Calculated shear modulus, density and entropy at 298 K for crystals that contain arsenic

The values of shear modulus, density and entropy at 298 K below were calculated, not measured. They cover 12 crystals that contain arsenic and were obtained with PBEsol in VASP.

| crystal | structure | shear modulus (GPa) | density (g/cm³) | entropy at 298 K (J/(K·mol of atoms)) |
|---|---|---|---|---|
| Ba2AsCl | R-3m | 16.2 | 4.556 | 46.0 |
| CaCd2As2 | P-3m1 | 31.9 | 5.857 | 40.0 |
| In4SbAs2P | P-42m | 24.8 | 5.450 | 39.3 |
| InBAs2 | P-4m2 | 43.6 | 5.695 | 29.2 |
| Al4SbAs3 | P-43m | 35.9 | 3.860 | 29.2 |
| In4AsN3 | P-43m | 36.5 | 6.569 | 27.8 |
| AlAs | zinc blende | 39.4 | 3.691 | 27.7 |
| Ta2AsP | Pc | 116.8 | 11.939 | 27.3 |
| Al3As2N | Cmc2_1 | 50.5 | 3.851 | 22.3 |
| FeAsS | P2_1/c | 130.2 | 6.492 | 20.4 |
| AlB3As4 | P-43m | 82.8 | 4.690 | 19.6 |
| BAs | zinc blende | 127.8 | 5.221 | 15.8 |

In these data, the density does not follow the shear modulus in any clear way. The mean density is 4.023 g/cm³ among the 4 crystals that contain aluminium. It is 6.472 g/cm³ among the others. The highest density belongs to Ta2AsP. The lowest belongs to AlAs.